## Calculated minimum direct gaps of crystals of space group P2_1

We calculated the minimum direct gaps of 8 crystals of space group P2_1. The method was HSE06@PBE, and the program was GPAW 26.7.0. The crystal structures were relaxed beforehand with PBEsol. The mean atomic mass comes from the formula alone, not from the calculations.

```
crystal    mean atomic mass (u)  minimum direct gap (eV)
GeCO4                        25                      5.9
TaAlO4                       45                      4.9
SnCO4                        32                      3.7
SnO2                         50                      3.7
Na5YSe2S2                    43                      3.6
Cs2HgBr4                    112                      3.5
NbInS2O2                     51                      3.0
WMoS6                        59                      1.5
```

In most cases, a crystal with a larger minimum direct gap has a lower mean atomic mass. This is a tendency, not a law. Compare TaAlO4 and SnCO4: minimum direct gap 4.9 eV and 3.7 eV, mean atomic mass 45 u and 32 u. Here the crystal with the larger minimum direct gap has the higher mean atomic mass, against the trend. The minimum direct gap ranges from 1.5 eV for WMoS6 to 5.9 eV for GeCO4.